The table lists the density of states near the Fermi level, work function and surface energy of 19 films with (0001) faces. All values were calculated with PBEsol in the unnamed plane-wave code.

| crystal | crystal structure | film | DOS within 0.2 eV of the Fermi level (states/eV per atom) | work function (eV) | surface energy (J/m²) |
|---|---|---|---|---|---|
| W4Mo(0001) | R-3m | 9.1 Å | 0.714 | 4.3 | 3.90 |
| Co(0001) | hcp | 6.0 Å | 1.161 | 5.2 | 2.60 |
| HfNi3(0001) | R-3m | 6.3 Å | 0.875 | 4.7 | 2.44 |
| Ti(0001) | hcp | 11.5 Å | 1.420 | 4.6 | 2.15 |
| V2O3(0001) | R-3c | 9.5 Å | 0.627 | 3.3 | 1.89 |
| Pd2Rh(0001) | CdI2 type | 6.7 Å | 1.958 | 5.2 | 1.70 |
| Fe3Sn(0001) | P6_3/mmc | 8.5 Å | 0.747 | 4.6 | 1.69 |
| Al4CoIr2(0001) | R-3m | 13.3 Å | 0.513 | 4.5 | 1.63 |
| Cu(0001) | hcp | 4.1 Å | 0.357 | 4.9 | 1.61 |
| PaPt3(0001) | P6_3/mmc | 10.1 Å | 0.694 | 4.4 | 1.54 |
| Lu(0001) | hcp | 16.1 Å | 2.041 | 3.4 | 1.29 |
| Ga3Pt2(0001) | P-3m1 | 21.0 Å | 0.223 | 4.5 | 1.24 |
| Cu3Sn(0001) | P6_3/mmc | 4.3 Å | 0.509 | 4.5 | 1.14 |
| Cu3Ge(0001) | P6_3/mmc | 12.5 Å | 0.299 | 4.8 | 1.13 |
| Ag(0001) | P6_3/mmc | 11.8 Å | 0.286 | 4.7 | 0.98 |
| Sr3MnN3(0001) | P6_3/m | 10.4 Å | 0.428 | 2.6 | 0.64 |
| Li2AuP(0001) | P6_3/mmc | 11.6 Å | 0.084 | 1.9 | 0.45 |
| SnPb3(0001) | P6_3/mmc | 14.1 Å | 0.727 | 3.8 | 0.43 |
| InCu3O2(0001) | R-3m | 9.7 Å | 0.052 | 4.6 | 0.17 |

The range of the surface energy runs from 0.17 J/m² for InCu3O2(0001) to 3.90 J/m² for W4Mo(0001). Crystals with a higher density of states near the Fermi level mostly have a higher surface energy as well. This is a tendency, not a strict rule.

Compare Lu(0001) with W4Mo(0001). The density of states near the Fermi level of Lu(0001) is higher, 2.041 states/eV per atom against 0.714 states/eV per atom. But the surface energy of Lu(0001) is lower, 1.29 J/m² against 3.90 J/m². For W4Mo(0001) and SnPb3(0001), the density of states near the Fermi level nearly matches, at 0.714 states/eV per atom and 0.727 states/eV per atom. The surface energy clearly does not, at 3.90 J/m² and 0.43 J/m².